Sheets that contain cobalt: work function and net spin moment per atom

Using rev-vdW-DF2 in VASP, work function and net spin moment per atom were calculated for 12 sheets that contain cobalt, and the table gives the results.

```
crystal	form	work function (eV)	net moment per atom (μB)
CoI2O8	single layer	8.081	0.1
CoO2	3 layers	7.928	0.3
CoSnCl6	single layer	6.524	0.4
CoNiBr4	2 layers	6.027	0.8
FeCoP2S6	2 layers	5.259	0.5
CoMoSe2S2	single layer	5.116	0.2
CoNiI4	2 layers	4.989	0.5
CoC2S2N2	single layer	4.833	0.1
CoBi2Se4	2 layers	4.805	0.1
CoI2	2 layers	4.785	0.3
CoSb2Te4	2 layers	4.217	0.2
CoH2O2	4 layers	2.252	0.6
```

Comparing the net spin moment per atom with the work function row by row gives no clear pattern.